Data set on crystals of four elements, with bulk modulus, mean nearest-neighbour distance and transverse speed of sound

This entry records bulk modulus, mean nearest-neighbour distance and transverse speed of sound of 10 crystals of four elements. The values were calculated with MACE-MPA-0, using MACE 0.3.16.

| crystal | structure | bulk modulus (GPa) | mean nearest-neighbour distance (Å) | transverse speed of sound (km/s) |
|---|---|---|---|---|
| Ti2TaCo8Ni | Pmm2 | 206 | 2.54 | 3.237 |
| Hf2GeSnO8 | Immm | 185 | 1.99 | 3.455 |
| TiNbSi2Ge2 | C2 | 173 | 2.62 | 4.249 |
| CoNiPdSi6 | Imm2 | 156 | 2.35 | 2.506 |
| TiTaCu2Ag | I4mm | 120 | 2.71 | 1.965 |
| Al4GaAsP4 | Cm | 92 | 2.38 | 3.817 |
| In2CuAsSe2 | I-4m2 | 51 | 2.56 | 1.899 |
| Al4Sb3As3P4 | R3m | 43 | 2.48 | 2.090 |
| Mg3Cd2Te2Se3 | R3m | 40 | 2.69 | 1.825 |
| CsTlI2Br | P4/mmm | 16 | 3.31 | 0.992 |

The highest transverse speed of sound was found for TiNbSi2Ge2, at 4.249 km/s. The lowest transverse speed of sound was that of CsTlI2Br, at 0.992 km/s. A tendency showed between bulk modulus and transverse speed of sound: the two mostly rose together. The comparison of Ti2TaCo8Ni with TiNbSi2Ge2 ran the other way. With 206 GPa against 173 GPa, Ti2TaCo8Ni had the higher bulk modulus, yet its transverse speed of sound of 3.237 km/s was lower than the 4.249 km/s of TiNbSi2Ge2.